Using vdW-DF-C09 within SIESTA, we calculated the effective hole mass, effective electron mass and minimum direct gap of 7 crystals of three elements. The results are collected in the table. Structural relaxation preceded the present calculations and was carried out with rev-vdW-DF2.

| crystal | structure | hole mass (mₑ) | electron mass (mₑ) | minimum direct gap (eV) |
|---|---|---|---|---|
| WMoO6 | Pmc2_1 | 1.687 | 0.8 | 2.221 |
| InBN2 | Amm2 | 1.264 | 0.5 | 1.715 |
| Ga2PCl | P-6m2 | 0.992 | 0.7 | 0.824 |
| Sc2Ge2Te5 | P-3m1 | 0.777 | 0.5 | 0.743 |
| Ge2TeSe | Pmc2_1 | 0.279 | 0.2 | 0.442 |
| Sn2SeS | Pmn2_1 | 0.251 | 0.2 | 0.829 |
| SnBi4Te7 | P-3m1 | 0.074 | 0.1 | 0.355 |

Of all entries, WMoO6 shows the largest effective hole mass, 1.687 mₑ, whereas the effective hole mass of SnBi4Te7, 0.074 mₑ, is the smallest. In general, the effective electron mass is larger where the effective hole mass is larger, although the relation is not strict. One departure from the trend concerns InBN2 and Ga2PCl: the effective hole mass of InBN2 is larger (1.264 mₑ versus 0.992 mₑ), yet its effective electron mass (0.5 mₑ) is smaller than that of Ga2PCl (0.7 mₑ). Averaged over the 3 crystals that contain tellurium, the effective hole mass is 0.377 mₑ. The other crystals average 1.048 mₑ.